### Calculated distance to the site's neighbours, maximum atomic spin moment and maximum gap near the Fermi level for selenium-doped crystals

For 8 selenium-doped crystals, the table gives the distance to the site's neighbours, maximum atomic spin moment and maximum gap near the Fermi level calculated with PBE in GPAW 26.7.0.

| crystal | crystal structure | defect | mean distance to neighbours (Å) | max. spin moment of an atom (μB) | max. gap near the Fermi level (eV) |
|---|---|---|---|---|---|
| BN | – | Se-doped, sheet, cell of 32 atoms | 2.06 | 0.047 | 2.713 |
| CsRbCl2O6 | R3m | Se-doped, cell of 30 atoms | 1.69 | 0.145 | 4.163 |
| NaBiCl2F2 | P4mm | Se-doped, cell of 24 atoms | 3.15 | 0.319 | 1.675 |
| Mg2ZnCl6 | – | Se-doped, sheet, cell of 27 atoms | 2.54 | 0.331 | 3.353 |
| Li3BrCl2 | P3m1 | Se-doped, cell of 48 atoms | 2.57 | 0.337 | 3.719 |
| KBr | R-3m | Se-doped, −2.4% biaxial strain in the (111) plane, cell of 32 atoms | 3.35 | 0.347 | 3.312 |
| Rb3BrCl2 | P-6m2 | Se-doped, cell of 24 atoms | 3.50 | 0.352 | 3.038 |
| NaScCl4 | Pbcn | Se-doped, cell of 24 atoms | 2.61 | 0.362 | 1.898 |

Where the distance to the site's neighbours is larger, the maximum atomic spin moment tends to be larger too. Not every pair follows this. For Se-doped NaBiCl2F2, the distance to the site's neighbours is larger than for Se-doped Li3BrCl2 (3.15 Å against 2.57 Å), but the maximum atomic spin moment is smaller (0.319 μB against 0.337 μB).